We begin with a table of 10 crystals that contain titanium and their mean nearest-neighbour distance and maximum zone-centre phonon frequency without LO shift. The values come from calculations with PET-OMat-S+D3(BJ), carried out in UPET 0.3.1. We should keep in mind that the mean atomic mass is taken from the formula. It is not a calculated result.

```
crystal            structure  mean atomic mass (u)  mean nearest-neighbour distance (Å)  max. phonon at Γ, no LO shift (cm⁻¹)
BaTiO3      cubic perovskite                    47                               2.1693                                463.88
TiAlIrRu                P4mm                    92                               2.5972                                417.19
TiO2                P4_2/nmc                    27                               1.8939                                658.11
TiGeTe6                 C2/m                   111                               2.7874                                294.06
TiSnSe2S2               P3m1                    65                               2.5490                                337.86
TiSnS4                  Imma                    49                               2.4637                                355.77
HfTi2VO8                  Cm                    38                               1.8767                                868.31
TiPbI3Cl3                 P3                    93                               2.5929                                325.95
TiSiC2                   R3m                    25                               1.9316                                756.85
BaSrTiSnO6              Pmmm                    49                               2.1614                                751.18
```

The mean nearest-neighbour distance and the maximum zone-centre phonon frequency without LO shift tend to move in opposite directions: where the mean nearest-neighbour distance is larger, the maximum zone-centre phonon frequency without LO shift is mostly lower. The tendency is not without exceptions. Compare TiAlIrRu with TiSnSe2S2: the mean nearest-neighbour distance of TiAlIrRu, 2.5972 Å, is larger than the 2.5490 Å of TiSnSe2S2, and yet the maximum zone-centre phonon frequency without LO shift of TiAlIrRu, 417.19 cm⁻¹, is higher than that of TiSnSe2S2, 337.86 cm⁻¹. Among the crystals in the table, HfTi2VO8 has the highest maximum zone-centre phonon frequency without LO shift (868.31 cm⁻¹), and TiGeTe6 has the lowest maximum zone-centre phonon frequency without LO shift (294.06 cm⁻¹).